### Band gaps for crystals that contain tellurium

We calculated the band gaps of 6 crystals that contain tellurium at the HSE06@PBE level with GPAW. The values are listed in the table below. Structural relaxation had been carried out with rev-vdW-DF2 before the present calculations. We note that the mean atomic mass follows from the composition and was not computed.

| crystal | structure | mean atomic mass (u) | band gap (eV) |
|---|---|---|---|
| GeBiSbTe4 | C2/m | 130.54 | 0.604 |
| Zn2PbTe3 | P3m1 | 120.13 | 1.356 |
| Ge2BiAsTe5 | P3m1 | 118.57 | 0.492 |
| MoTeS | Pm | 85.20 | 0.887 |
| WMo3Te3Se5 | P3m1 | 104.11 | 0.936 |
| WMoTe2Se2 | Cm | 115.49 | 1.164 |

The band gap and the mean atomic mass do not appear to be correlated in any obvious way for these crystals. Across the table, the band gap is largest for Zn2PbTe3 (1.356 eV) and smallest for Ge2BiAsTe5 (0.492 eV).